We begin with a table of 15 crystals of space group R3 and their elastic constant C13, Young's modulus and elastic constant C12. The values come from calculations with MACE-MPA-0+D3(BJ), carried out in MACE. The mean atomic mass follows from the formula alone, so it is not among the calculated results.

```
crystal         C13 (GPa)  Young's modulus (GPa)  mean atomic mass (u)  C12 (GPa)
ScGa3O6            117.33                  205.7                  35.0        164
Mg2GeSnO6          112.77                  254.2                  33.6        122
Y2GaInO6           108.98                  158.7                  45.8        133
Sc4Al2GaInO12      107.22                  229.4                  30.5        155
MgZn5O6            102.36                  108.8                  37.3        120
Cd2GeSnO6          100.86                  200.0                  51.2        144
LaSc2RuO6           99.62                  115.0                  42.6        120
MgTiCdSnO6          93.11                  168.9                  39.9        142
LaLuSc2O6           84.01                  185.5                  50.0        135
Cd2SiSnO6           80.13                  129.3                  46.8        139
Zn2SiSnO6           77.55                  104.5                  37.4        143
MgZn3Si2Sn2O12      71.98                  126.8                  35.3        137
Ce2CdSnO6           65.32                   77.6                  60.7        118
CsLiNb2O6           16.31                   55.2                  42.2         64
TiNiCl6              2.20                   23.0                  39.9         16
```

Among the crystals in the table, ScGa3O6 has the highest elastic constant C12 (164 GPa), and TiNiCl6 has the lowest elastic constant C12 (16 GPa). There is a tendency in the table for the elastic constant C12 to be higher where the Young's modulus is higher. Mg2GeSnO6 and Zn2SiSnO6 are one example that goes against this tendency. Mg2GeSnO6 has the higher Young's modulus (254.2 GPa against 104.5 GPa), but its elastic constant C12 is lower: 122 GPa against 143 GPa. The 3 crystals that contain gallium have a mean elastic constant C12 of 151 GPa, while the others average 117 GPa.